## Calculated surface energy and mean nearest-neighbour distance of films with (11-20) faces

Here we look at 9 films with (11-20) faces. For each of them the table gives the surface energy and mean nearest-neighbour distance, calculated with PBEsol in the unnamed code.

| crystal | crystal structure | film | surface energy (J/m²) | mean nearest-neighbour distance (Å) |
|---|---|---|---|---|
| AmRbO2F2(11-20) | R-3m | 8.5 Å | 0.362 | 2.156 |
| Zn3HgS4(11-20) | P3m1 | 5.8 Å | 0.412 | 2.292 |
| AlInSbAs(11-20) | P3m1 | 17.3 Å | 0.517 | 2.546 |
| PdTe(11-20) | NiAs type | 6.2 Å | 0.620 | 2.663 |
| In4AsP3(11-20) | R3m | 6.3 Å | 0.686 | 2.542 |
| Ga4InP5(11-20) | R3m | 7.8 Å | 0.782 | 2.351 |
| Ga2In2AsN3(11-20) | R3m | 8.9 Å | 0.787 | 2.027 |
| ThCd2(11-20) | P6/mmm | 7.5 Å | 1.123 | 3.047 |
| VMoN2(11-20) | P-6m2 | 7.0 Å | 2.930 | 2.014 |

If we compare the surface energy with the mean nearest-neighbour distance, no clear pattern appears in this set of crystals. Among the crystals in the table, ThCd2(11-20) has the largest mean nearest-neighbour distance (3.047 Å), and VMoN2(11-20) has the smallest mean nearest-neighbour distance (2.014 Å).